The following table gives the volume per atom and lattice parameter c of 8 crystals of space group I-42m that contain oxygen, as calculated in SIESTA with PBEsol+U.

| crystal | volume per atom (Å³) | c (Å) |
|---|---|---|
| CaTiAl2O6 | 9.56 | 7.3014 |
| SrTiAl2O6 | 9.94 | 7.3866 |
| TiAl2PbO6 | 10.14 | 7.4352 |
| BaTiAl2O6 | 10.56 | 7.4411 |
| Rb3VO8 | 15.69 | 7.7817 |
| KLaTi2O6 | 11.90 | 7.8873 |
| Rb3TaO8 | 16.43 | 7.9300 |
| Zr2HfTiO8 | 10.90 | 10.3540 |

The volume per atom and the lattice parameter c mostly move in the same direction. A crystal with a larger volume per atom usually also has a larger lattice parameter c. Compare Rb3VO8 and Zr2HfTiO8: the volume per atom is larger for Rb3VO8 (15.69 Å³ as opposed to 10.90 Å³), yet the lattice parameter c of Rb3VO8 is smaller, at 7.7817 Å against 10.3540 Å. Of the crystals in the table, Zr2HfTiO8 has the largest lattice parameter c, at 10.3540 Å, and CaTiAl2O6 has the smallest, at 7.3014 Å.